### Table of defect formation energy and maximum shift of a host atom for copper interstitials in crystals that contain oxygen

Each of the 6 copper interstitials in crystals that contain oxygen in the table was calculated with PBE in VASP 6.6.1, and the rows give the resulting defect formation energy and maximum shift of a host atom.

| crystal | crystal structure | defect | defect formation energy (eV) | max. shift of a host atom (Å) |
|---|---|---|---|---|
| YNbO4 | P2_1 | Cu interstitial, cell of 25 atoms | 3.32 | 0.31 |
| LaScTa2O8 | Cm | Cu interstitial, cell of 25 atoms | 3.06 | 0.32 |
| SiGeN2O | Cm | Cu interstitial, cell of 31 atoms | 3.00 | 0.19 |
| LaCuSeO | P4/nmm | Cu interstitial, cell of 33 atoms | 2.62 | 2.06 |
| Fe2BiSbO6 | R3 | Cu interstitial, cell of 31 atoms | 1.84 | 0.52 |
| ScCuTeO | Pmm2 | Cu interstitial, cell of 33 atoms | 0.53 | 0.60 |

As a rule, where the maximum shift of a host atom is larger, the defect formation energy is lower. Compare the Cu interstitial in YNbO4 with the Cu interstitial in SiGeN2O: although the Cu interstitial in YNbO4 has the larger maximum shift of a host atom, 0.31 Å as opposed to 0.19 Å, its defect formation energy (3.32 eV) is higher than that of the Cu interstitial in SiGeN2O (3.00 eV). No crystal here exceeds the Cu interstitial in YNbO4 in defect formation energy, which reaches 3.32 eV, and none falls below the Cu interstitial in ScCuTeO, which comes to 0.53 eV.

The energies listed are for neutral defects, where atoms are exchanged with the pure elements.